**Maximum zone-centre phonon frequency without LO shift, density and mean nearest-neighbour distance across crystals of two elements**

For 15 crystals of two elements, maximum zone-centre phonon frequency without LO shift, density and mean nearest-neighbour distance were calculated with optB88-vdW using CP2K 2026.2. The results are tabulated below.

```
crystal    structure  max. phonon at Γ, no LO shift (cm⁻¹)  density (g/cm³)  mean nearest-neighbour distance (Å)
NbB2          P6/mmm                                749.75              6.7                                 2.02
TiSe2      CdI2 type                                281.74              5.1                                 2.57
LaH2        fluorite                                965.56              5.2                                 2.45
AlSb       rock salt                                125.09              5.0                                 2.92
KH         rock salt                                492.62              1.5                                 2.80
NbMo       CsCl type                                245.36              9.2                                 2.80
YIn        CsCl type                                122.73              6.4                                 3.26
AlAs     zinc blende                                349.45              3.6                                 2.48
RuSi       CsCl type                                196.31              8.3                                 2.56
Ag3P       ReO3 type                                342.34              5.2                                 2.43
MoSi2         I4/mmm                                414.14              6.1                                 2.61
WS2         P6_3/mmc                                426.34              7.5                                 2.42
VN           WC type                                579.02              6.2                                 2.07
YBi        rock salt                                134.82              7.8                                 3.17
GaSb     zinc blende                                213.31              5.2                                 2.71
```

Of the crystals listed, NbMo has the highest density (9.2 g/cm³) and KH the lowest density (1.5 g/cm³). Across these crystals, the maximum zone-centre phonon frequency without LO shift gives no clear indication of the density.